### Calculated band gaps for a set of crystals of space group R3m

The table lists band gaps for 14 crystals of space group R3m, calculated at the revPBE+D3(BJ) level with Quantum ESPRESSO 7.5. The calculations use structures previously relaxed with PBE+D3(BJ). Mean atomic masses are taken from the formulas rather than computed.

| crystal | mean atomic mass (u) | band gap (eV) |
|---|---|---|
| GaSbTeSe2 | 95.41 | 0.00 |
| BiSb3Se6 | 104.81 | 0.00 |
| InGeSbSe4 | 89.30 | 0.00 |
| BiSbSe3 | 113.53 | 0.00 |
| InTe | 121.21 | 0.30 |
| HgPbTe2 | 165.75 | 0.31 |
| Bi4Te3S3 | 131.49 | 0.32 |
| BiSb3S6 | 76.66 | 0.33 |
| BiSbS3 | 85.38 | 0.44 |
| GaInSe2 | 85.62 | 0.44 |
| Bi3SbS6 | 94.11 | 0.50 |
| InSbS3 | 66.55 | 0.79 |
| GaSe | 74.35 | 0.88 |
| Zn2PI | 72.16 | 0.95 |

Similar mean atomic mass (95.41 u for GaSbTeSe2, 94.11 u for Bi3SbS6) does not imply similar band gap here: 0.00 eV against 0.50 eV. A higher mean atomic mass tends to go with a smaller band gap. One departure: Bi4Te3S3 exceeds InGeSbSe4 in mean atomic mass (131.49 u against 89.30 u), while its band gap of 0.32 eV is larger than the 0.00 eV of InGeSbSe4.